Films with (11-20) faces that contain antimony, band gap and ionisation energy

For 11 films with (11-20) faces that contain antimony I computed the band gap and ionisation energy using PBE as implemented in GPAW. The values are collected below. I used structures relaxed with LDA as input for these calculations.

| crystal | crystal structure | film | band gap (eV) | ionisation energy (eV) |
|---|---|---|---|---|
| LiZnSb(11-20) | P6_3mc | 6.5 Å | 0.31 | 4.353 |
| Ga4BiSbP2(11-20) | – | 8 Å, Bi at the surface | 0.83 | 4.575 |
| GaSb(11-20) | wurtzite | 12.8 Å | 0.73 | 4.596 |
| AlGa2Sb3(11-20) | P3m1 | 8.6 Å | 0.62 | 4.626 |
| Al2Ga2In2SbAs5(11-20) | – | 8 Å, Sb at the surface | 1.02 | 4.814 |
| Ga2SbP(11-20) | – | 8 Å, Sb at the surface | 0.88 | 4.856 |
| Ga3SbP2(11-20) | P3m1 | 7.9 Å | 0.87 | 4.936 |
| GaBSbAs(11-20) | R3m | 3.8 Å | 1.18 | 4.970 |
| Ga4SbAsP2(11-20) | – | 8 Å, As at the surface | 0.97 | 5.014 |
| Ga2SbAs(11-20) | – | 8 Å, As at the surface | 1.23 | 5.032 |
| AlGaSbAs(11-20) | R3m | 4.1 Å | 1.49 | 5.161 |

Crystals with a larger band gap mostly have a higher ionisation energy as well, though not without exceptions. An exception I find is Ga4BiSbP2(11-20), whose band gap (0.83 eV) is larger than that of AlGa2Sb3(11-20) (0.62 eV) while its ionisation energy (4.575 eV) is lower than that of AlGa2Sb3(11-20) (4.626 eV).